Calculated density of states near the Fermi level, substitution energy and distance to the site's neighbours for point defects in crystals that contain silicon

The following 17 point defects in crystals that contain silicon were calculated with r2SCAN in the unnamed plane-wave code, and the table reports their density of states near the Fermi level, substitution energy and distance to the site's neighbours.

```
crystal     crystal structure                      defect  DOS within 0.4 eV of the Fermi level (states/eV per atom)  substitution energy (eV)  mean distance to neighbours (Å)
HfSi2                    Cmcm  Ga-doped, cell of 30 atoms                                                      0.200                     -0.12                            2.713
ZrTiSi2                Pmn2_1  Al-doped, cell of 32 atoms                                                      0.366                      0.80                            2.691
YIr2Si2                I4/mmm  Ge-doped, cell of 25 atoms                                                      0.294                      0.83                            2.467
Nb2WSi3C6                P3m1  Sn-doped, cell of 48 atoms                                                      0.290                      6.44                            2.349
HfTi7Si8                   Pm  Nb-doped, cell of 32 atoms                                                      0.363                      0.24                            2.648
Si9GeC4                    Cm   P-doped, cell of 28 atoms                                                      0.132                      0.04                            1.863
RuSi                CsCl type  Cu-doped, cell of 32 atoms                                                      0.205                      2.69                            2.505
TiTaSi4                  F222  Sc-doped, cell of 36 atoms                                                      0.248                      0.55                            2.871
TiSiGe                   F222  Zn-doped, cell of 36 atoms                                                      0.394                      0.70                            2.744
ThOs2Si2               I4/mmm  Ru-doped, cell of 25 atoms                                                      0.447                     -0.45                            2.398
YRu2Si2                I4/mmm  Ca-doped, cell of 25 atoms                                                      0.444                      1.09                            3.231
Pd2Si                   P-62m  Co-doped, cell of 27 atoms                                                      0.284                      0.94                            2.282
NiSi2                fluorite  Co-doped, cell of 24 atoms                                                      0.213                     -0.66                            2.297
Si5Sn                   P-3m1  In-doped, cell of 36 atoms                                                      0.092                      0.75                            2.643
CuPdSi2Ge2                R3m  Sb-doped, cell of 24 atoms                                                      0.327                      0.29                            2.863
NbSi3C4                  P3m1   P-doped, cell of 32 atoms                                                      0.259                      0.81                            2.330
MoSiC2                 P6_3mc  Ga-doped, cell of 32 atoms                                                      0.397                      1.03                            2.023
```

Within this table, knowing the density of states near the Fermi level of a crystal gives little indication of its substitution energy. Of the crystals in the table, 4 contain carbon. Their mean substitution energy is 2.08 eV, while that of the rest is 0.59 eV. The energies listed are those of neutral defects, taking the pure elements as the source and sink of the exchanged atoms.